For 10 crystals that contain sulfur, the minimum direct gaps were computed with PBEsol+D3(BJ). The program used was GPAW. The table summarises the results. The geometry of each crystal was fixed in advance by a relaxation with PBE+D3(BJ). The mean atomic mass is included for comparison. It is fixed by the formula and is not a computed result.

| crystal | structure | minimum direct gap (eV) | mean atomic mass (u) |
|---|---|---|---|
| Al2S3 | P-3m1 | 1.748 | 30.03 |
| ZnPS3 | C2/m | 2.312 | 38.51 |
| SiS2 | Ibam | 2.916 | 30.74 |
| As2S3 | P-1 | 1.692 | 49.20 |
| BiSbS3 | P2_1/m | 0.385 | 85.38 |
| Sb2S3 | C2/m | 0.775 | 67.94 |
| InS | C2/m | 1.382 | 73.44 |
| In4Se3S | Pm | 0.287 | 91.03 |
| As2S3 | P2_1/c | 1.665 | 49.20 |
| BiSb3Te3S3 | Cm | 0.412 | 105.32 |

In most cases, a crystal whose mean atomic mass is higher has a minimum direct gap that is smaller. Not every crystal fits this picture. For ZnPS3 the mean atomic mass is 38.51 u, which is higher than the 30.03 u of Al2S3, but for Al2S3 the minimum direct gap is 1.748 eV, and that of ZnPS3, 2.312 eV, is larger. Of the crystals in the table, SiS2 has the largest minimum direct gap, 2.916 eV, and In4Se3S has the smallest, 0.287 eV. Averaged over the 3 crystals that contain antimony, the minimum direct gap comes to 0.524 eV, compared with 1.715 eV for the others.